### Worked example: volume per atom and density of crystals of space group C2/m

Here we look at 17 crystals of space group C2/m. Their volume per atom and density were calculated with PET-OMat-S, using UPET, and are collected in the table.

| crystal | volume per atom (Å³) | density (g/cm³) |
|---|---|---|
| Au2As3 | 23.112 | 8.89 |
| SiGe3 | 22.886 | 4.46 |
| Cd5PbS6 | 21.890 | 6.08 |
| Si2Ge | 21.384 | 3.33 |
| Ta5Ag3 | 18.064 | 14.11 |
| LiInO | 16.799 | 4.54 |
| Nb2Mo3 | 16.685 | 9.43 |
| TiNbSi4 | 14.765 | 4.74 |
| TiO2 | 12.228 | 3.62 |
| Na2CO3 | 12.009 | 2.44 |
| VNi4Mo | 11.867 | 8.90 |
| ZrNbN2 | 11.583 | 7.60 |
| MnCoNi2 | 11.330 | 8.47 |
| ZrNb4N5 | 11.310 | 7.82 |
| TiO | 10.863 | 4.88 |
| ZrTi7N8 | 9.963 | 5.61 |
| Cr6C5 | 9.280 | 6.05 |

In this table, the volume per atom and the density show no clear relation. We use the relation density = mean atomic mass / volume per atom. For a mass in u and a volume in Å³, the result times 1.6605 is the density in g/cm³. Look at LiInO (volume per atom 16.799 Å³, density 4.54 g/cm³) and Nb2Mo3 (volume per atom 16.685 Å³, density 9.43 g/cm³): close in the one, clearly apart in the other. Looking down the volume per atom column, the largest value belongs to Au2As3 (23.112 Å³) and the smallest to Cr6C5 (9.280 Å³). Splitting the table helps: the 3 crystals that contain silicon average 19.678 Å³ in volume per atom, while the others average 14.070 Å³.